## Computed shear modulus, Poisson's ratio and elastic constant C44 across crystals of three elements

This table collects 15 crystals of three elements. Their shear modulus, Poisson's ratio and elastic constant C44 were calculated with LAMMPS at the rigid-ion Morse level.

| crystal | structure | shear modulus (GPa) | Poisson's ratio | C44 (GPa) |
|---|---|---|---|---|
| Mg3ZnO4 | R-3m | 103.61 | 0.2509 | 100 |
| Sr6SnO8 | Fm-3m | 41.50 | 0.2569 | 35 |
| SrMgO2 | P4/mmm | 54.96 | 0.2586 | 43 |
| ZrGe2O6 | P-31m | 150.49 | 0.2620 | 176 |
| MgTiO3 | R3c | 103.71 | 0.2739 | 98 |
| ZrMnO3 | R3c | 93.07 | 0.2758 | 118 |
| CrFe3O6 | R3 | 113.42 | 0.2893 | 123 |
| BaSnO3 | R-3 | 44.00 | 0.3086 | 42 |
| Mg2Ge3O8 | P6_3mc | 67.45 | 0.3226 | 36 |
| Zr2GeO6 | P-3m1 | 116.12 | 0.3233 | 239 |
| ZnSiO3 | R32 | 73.57 | 0.3492 | 44 |
| TiSiO4 | I-4 | 34.39 | 0.3567 | 53 |
| ZrGeO4 | I4_1/amd | 73.31 | 0.3579 | 47 |
| MgZnO2 | P3m1 | 34.33 | 0.3815 | 41 |
| CaZnO2 | P3m1 | 8.96 | 0.4528 | 2 |

There is a general trend in the table for the shear modulus to be higher where the elastic constant C44 is higher. An example that goes the other way: the elastic constant C44 of TiSiO4 (53 GPa) is higher than that of Mg2Ge3O8 (36 GPa), and still TiSiO4 has a lower shear modulus, 34.39 GPa compared with 67.45 GPa. If you split the table, the 4 crystals that contain zirconium come to a mean elastic constant C44 of 145 GPa, compared with 56 GPa for the rest.